### Crystals of space group Imma compared by density and mean nearest-neighbour distance

Using UPET 0.3.1 at the PET-OMAD-S level, we computed the density and mean nearest-neighbour distance of 16 crystals of space group Imma. The table collects these results. The column with the mean atomic mass comes straight from the formula, not from the calculations.

```
crystal    density (g/cm³)  mean atomic mass (u)  mean nearest-neighbour distance (Å)
Li2PdP2O7            3.232                    25                                 1.65
Si2GeN4              4.956                    26                                 1.83
Ca3SiO               2.698                    33                                 2.49
WMoO6                5.593                    47                                 1.82
SnO2                 3.853                    50                                 1.97
Nb2CN                8.139                    53                                 2.17
SiGe2                4.414                    58                                 2.41
WO3                  7.090                    58                                 1.90
WS3                  6.167                    70                                 2.31
PtSnS4               5.597                    74                                 2.41
MoSe3                6.311                    83                                 2.46
CdCuAg               9.620                    95                                 2.66
HfSnSe4              6.622                   102                                 2.67
Ti2CdPb              9.114                   104                                 2.91
WSe3                 7.849                   105                                 2.47
Pb4Se3S              8.204                   137                                 2.99
```

The mean nearest-neighbour distance ranges from 1.65 Å for Li2PdP2O7 to 2.99 Å for Pb4Se3S. In most cases, the crystal with the higher mean atomic mass also has the larger mean nearest-neighbour distance. Compare WS3 with Ca3SiO. Although WS3 has the higher mean atomic mass of the two (70 u against 33 u), its mean nearest-neighbour distance of 2.31 Å is smaller than the 2.49 Å of Ca3SiO.